Net spin moment per atom and density of states near the Fermi level of films that contain rhodium

We calculated the net spin moment per atom and density of states near the Fermi level of 10 films that contain rhodium with r2SCAN, using the unnamed plane-wave code, and collected the results in the table. All structures had first been relaxed with a separate method, PBEsol.

| crystal | crystal structure | film | net moment per atom (μB) | DOS within 0.2 eV of the Fermi level (states/eV per atom) |
|---|---|---|---|---|
| CoRh(10-11) | R-3m | 6.7 Å | 1.4 | 1.26 |
| CoRh2Ru(100) | – | 8 Å, Ru at the surface | 0.8 | 1.23 |
| Co2RhRu2(11-20) | R3m | 7.8 Å | 0.9 | 1.20 |
| CoPtRh2(001) | – | 8 Å, Pt at the surface | 0.9 | 1.01 |
| Co2Rh(10-10) | P-3m1 | 8.9 Å | 1.5 | 0.91 |
| CoNiRh2(100) | – | 8 Å, Ni at the surface | 1.2 | 0.87 |
| Ti2Co3Rh3(111) | – | 8 Å, Rh at the surface | 0.5 | 0.78 |
| AlCoRh2(100) | – | 8 Å, Al at the surface | 0.7 | 0.71 |
| AlFe2Rh(110) | – | 8 Å, Rh at the surface | 1.6 | 0.63 |
| MnCoRhSi(110) | – | 8 Å, Rh at the surface | 1.2 | 0.41 |

Start with the extremes: the net spin moment per atom is largest for AlFe2Rh(110), at 1.6 μB, and smallest for Ti2Co3Rh3(111), at 0.5 μB. Sorting by net spin moment per atom does not sort the crystals by density of states near the Fermi level in any clear way, so the two seem unrelated in this table.